The table below lists the Young's modulus, elastic constant C11 and electronic permittivity of 12 crystals of space group P-4m2, calculated with PBEsol in VASP 6.6.1.

```
crystal	Young's modulus (GPa)	C11 (GPa)	electronic relative permittivity
AlBN2	438.2	565.1	4.86
ScAl2Ga3N6	205.8	347.5	5.72
Al2Ga3InN6	244.6	344.5	5.92
ZrTiCo2P2	253.0	325.9	18.07
ZrHfGe2O8	156.6	318.9	4.32
ZrTiCo2As2	236.1	298.3	18.73
YAlN2	105.1	243.6	6.45
GaAlP2	123.8	160.7	9.46
Ca2CdSe2F2	75.6	117.1	5.36
LiAl3As2Se2	64.1	107.7	6.99
CsKMgS2	23.3	36.6	4.24
CsKMgTe2	18.3	29.2	4.95
```

At the top of the range for Young's modulus was AlBN2 with 438.2 GPa. At the bottom was CsKMgTe2 with 18.3 GPa. On the whole, the elastic constant C11 tended to be higher where the Young's modulus was higher. Comparing ZrTiCo2P2 with ScAl2Ga3N6 gave an exception. ZrTiCo2P2 had a higher Young's modulus, 253.0 GPa against 205.8 GPa, and still an elastic constant C11 that was lower, 325.9 GPa against 347.5 GPa. The 4 crystals that contain nitrogen had a mean Young's modulus of 248.4 GPa, the others one of 118.8 GPa.